### Lattice parameter a, Drude plasma energy and shear modulus for a set of crystals of the Cu3Au type that contain platinum

Calculations with PBEsol in the unnamed code give the lattice parameter a, Drude plasma energy and shear modulus of the 7 crystals of the Cu3Au type that contain platinum listed here.

```
crystal   a (Å)  Drude plasma energy (eV)  shear modulus (GPa)
TiPt3    3.8995                      2.57                125.1
YPt3     4.0629                      4.98                 87.1
ZnPt3    3.8753                      6.47                 82.2
TaPt3    3.9518                      4.37                 81.4
InPt3    3.9930                      4.95                 76.3
Cu3Pt    3.6666                      6.62                 64.2
Ag3Pt    4.0088                      7.11                 40.6
```

On the whole, the crystals whose Drude plasma energy is higher are those whose shear modulus is lower. YPt3 and TaPt3 go against this tendency. The Drude plasma energy of YPt3 is higher (4.98 eV against 4.37 eV), while its shear modulus is higher: 87.1 GPa against 81.4 GPa. Among these crystals, the Drude plasma energy is highest for Ag3Pt and lowest for TiPt3, at 7.11 eV and 2.57 eV respectively.